Computed formation energy and Fermi velocity of selected crystals of space group R-3m

The table below lists the formation energy and Fermi velocity of 10 crystals of space group R-3m. All values were calculated with PBEsol in VASP 6.6.1.

```
crystal	formation energy (eV/atom)	mean Fermi velocity (×10⁵ m/s)
LiCdO2	-1.086	2.0
YSc2	0.034	2.2
MgTi	0.202	2.8
Ti2N	-1.411	3.1
TaMoSi2	0.078	3.8
ZrCu	0.186	4.0
CaHfAs2	-1.161	6.4
HfTiN2	-1.945	6.6
MgAu	-0.351	10.5
CdAu	-0.099	12.0
```

Of all entries, MgTi shows the highest formation energy, at 0.202 eV/atom, while HfTiN2 shows the lowest formation energy, at −1.945 eV/atom. No clear trend links the Fermi velocity to the formation energy in this table. Averaged over the 3 crystals that contain titanium, the formation energy is −1.051 eV/atom. For the others, the mean is −0.343 eV/atom.